For 11 crystals of space group P4mm, densities of states near the Fermi level were calculated with LAK in VASP and are tabulated below. All crystal structures had been relaxed with PBEsol before these calculations. Mean atomic masses come directly from the formulas, not from the calculations.

```
crystal	DOS within 0.2 eV of the Fermi level (states/eV per atom)	mean atomic mass (u)
HfV2WN2	0.509	82.0
CoPdPtSi3	0.478	74.1
Na2Mn2CS	0.421	33.3
HfTi2NbN4	0.383	52.9
CaZrNi6B	0.355	54.9
HfWMo2N2	0.325	97.0
YVCu2Si4	0.322	47.4
YNbCu2Si4	0.293	52.7
YTaCu2Si4	0.262	63.7
ZrNbPb2O6	0.251	69.5
Ta3W3N4	0.250	115.0
```

No clear link between the mean atomic mass and the density of states near the Fermi level appears here. The density of states near the Fermi level spans from 0.250 states/eV per atom for Ta3W3N4 to 0.509 states/eV per atom for HfV2WN2.